Each of the 14 crystals that contain carbon in this table comes with its volume per atom and density, as calculated with r2SCAN in VASP.

```
crystal               volume per atom (Å³)  density (g/cm³)
Li6TeC (P-6m2)                       15.30            2.459
Ca2YPC (P4/mmm)                      22.34            3.153
TiSi3C4 (P3m1)                       11.01            3.396
GeCO4 (I-4)                          10.99            3.744
MgSnSeC (I2_12_12_1)                 20.83            4.664
HfSi2Ge2C (Cm)                       17.80            6.095
Ti4Nb2CN5 (P-3m1)                    10.05            6.327
Sn5C3 (Cm)                           20.39            6.410
Ti2NbMoC4 (P2/m)                     10.46            6.601
NbVC (P3m1)                          12.50            6.901
Ge3SnPb3C (Cm)                       27.33            7.370
HfTiPC (P3m1)                        13.96            8.007
TaNb3C4 (Pm-3m)                      11.22            9.393
Ta6CN2 (P-31m)                       13.49           15.398
```

Of all the crystals here, Ta6CN2 has the highest density (15.398 g/cm³) and Li6TeC the lowest (2.459 g/cm³). Whatever the volume per atom, the density seems to go its own way in this table. It helps to keep one relation in mind: density is mean atomic mass divided by volume per atom. Mass in u over volume in Å³, times 1.6605, gives g/cm³. Take TiSi3C4 and TaNb3C4. Their volumes per atom are almost equal, at 11.01 Å³ and 11.22 Å³, while their densities, at 3.396 g/cm³ and 9.393 g/cm³, are clearly different.